Calculations with SIESTA 5.4.2 at the WC level furnish the minimum direct gap and electron affinity of the 13 films that contain selenium collected in the following table. Before these calculations, the structures were relaxed using PBEsol.

| crystal | crystal structure | film | minimum direct gap (eV) | electron affinity (eV) |
|---|---|---|---|---|
| Hg5SeS4(100) | I-4m2 | 4.2 Å | 1.53 | 3.986 |
| Cd3Te2Se(100) | Imm2 | 6.8 Å | 1.70 | 3.695 |
| SnPb2TeSe2(100) | Immm | 4.3 Å | 0.69 | 3.426 |
| Pb2SeS(11-20) | R-3m | 4.2 Å | 1.85 | 3.034 |
| HgSe(110) | zinc blende | 13.1 Å | 0.41 | 4.891 |
| Tl3AsSe3(11-20) | R3m | 4.9 Å | 1.73 | 2.692 |
| CdSe2O5(001) | C2/c | 13.1 Å | 3.11 | 3.563 |
| MgCdSeS(11-20) | R3m | 6.2 Å | 2.41 | 3.583 |
| Ga2Se3(010) | – | 12 Å, Se at the surface | 1.41 | 3.944 |
| BiSbSe3(100) | Pnma | 11.6 Å | 1.04 | 4.306 |
| ZnCd2Te2Se(11-20) | P3m1 | 6.6 Å | 1.71 | 3.592 |
| ZnBe3Se2S2(11-20) | R3m | 3.6 Å | 3.81 | 2.841 |
| GeSn2Te2Se(11-20) | P3m1 | 4.3 Å | 0.94 | 3.801 |

A larger minimum direct gap tends to go with a smaller electron affinity in this table. Compare Hg5SeS4(100) with SnPb2TeSe2(100). With 1.53 eV against 0.69 eV, Hg5SeS4(100) has a larger minimum direct gap, yet its electron affinity of 3.986 eV is larger than the 3.426 eV of SnPb2TeSe2(100).

Likewise, CdSe2O5(001) has a larger minimum direct gap than Tl3AsSe3(11-20) (3.11 eV and 1.73 eV respectively), but the electron affinity of CdSe2O5(001), at 3.563 eV, is larger than that of Tl3AsSe3(11-20), at 2.692 eV. Although the minimum direct gap of Tl3AsSe3(11-20), 1.73 eV, is close to that of ZnCd2Te2Se(11-20), 1.71 eV, their electron affinities differ markedly, at 2.692 eV and 3.592 eV.